## Band gaps of crystals that contain caesium

The table lists the band gaps of 10 crystals that contain caesium, calculated with PBEsol+D3 in PySCF. All calculations use structures relaxed earlier with PBEsol. The mean atomic mass is taken from the formula, not from any calculation.

| crystal | structure | band gap (eV) | mean atomic mass (u) |
|---|---|---|---|
| CsHgBr3 | P6_3/mmc | 1.633 | 114.6 |
| Cs2CdHgBr6 | P-3m1 | 1.895 | 105.8 |
| CsCdBr3 | P6_3/mmc | 2.882 | 97.0 |
| CsRb3Cl4 | Pm-3m | 4.605 | 66.4 |
| Cs3KI4 | Pm-3m | 3.676 | 118.2 |
| CsBr | CsCl type | 4.476 | 106.4 |
| CsRbCl2 | P4/mmm | 4.626 | 72.3 |
| Cs3RbCl4 | Pm-3m | 4.718 | 78.2 |
| CsKI2 | P4/mmm | 3.599 | 106.5 |
| CsAu | CsCl type | 0.638 | 164.9 |

The largest band gap belongs to Cs3RbCl4 (4.718 eV), the smallest band gap to CsAu (0.638 eV). Where the mean atomic mass is higher, the band gap is mostly smaller.

Cs3KI4 is an exception: its mean atomic mass is higher than that of Cs2CdHgBr6 (118.2 u against 105.8 u), yet its band gap is larger (3.676 eV against 1.895 eV). CsBr is also an exception: its mean atomic mass is higher than that of CsCdBr3 (106.4 u against 97.0 u), yet its band gap, 4.476 eV, is larger than the 2.882 eV of CsCdBr3. Averaged over the 3 crystals that contain chlorine, the band gap is 4.650 eV. Over the others it is 2.686 eV. Cs2CdHgBr6 and CsBr are close in mean atomic mass, at 105.8 u and 106.4 u, yet far apart in band gap, at 1.895 eV and 4.476 eV.